Here are 13 crystals that contain antimony, each with its volume per atom, elastic constant C44, Young's modulus and Poisson's ratio as calculated by MACE-MPA-0+D3(BJ). The calculations were run in MACE 0.3.16.

| crystal | structure | volume per atom (Å³) | C44 (GPa) | Young's modulus (GPa) | Poisson's ratio |
|---|---|---|---|---|---|
| Ba2InSbO6 | P4/mmm | 14.717 | 70.1 | 189 | 0.234 |
| InCdSbS | R3m | 30.014 | 12.7 | 38 | 0.366 |
| Ga4SbAsP2 | P-42m | 22.762 | 50.9 | 98 | 0.279 |
| BaTaSbO6 | F-43m | 14.245 | 93.6 | 272 | 0.239 |
| AlSb | zinc blende | 28.929 | 33.8 | 67 | 0.319 |
| GaSb | zinc blende | 28.723 | 37.9 | 66 | 0.297 |
| Sb2Te2Se | R3m | 29.500 | 26.6 | 47 | 0.294 |
| BSb | zinc blende | 18.259 | 70.9 | 150 | 0.322 |
| In6SbAs5 | P3m1 | 29.711 | 15.9 | 50 | 0.346 |
| BiSbSe3 | R3m | 27.289 | 18.9 | 42 | 0.302 |
| Al4Sb3As | P-43m | 27.160 | 36.4 | 72 | 0.314 |
| LaIn2SbO6 | P-3m1 | 15.224 | 56.3 | 125 | 0.330 |
| Na3SbS4 | I-43m | 22.216 | 5.9 | 24 | 0.361 |

Crystals with a larger volume per atom tend to have a lower elastic constant C44. One exception is AlSb. Its volume per atom of 28.929 Å³ is larger than the 22.216 Å³ of Na3SbS4, but its elastic constant C44, at 33.8 GPa, is higher than that of Na3SbS4, at 5.9 GPa.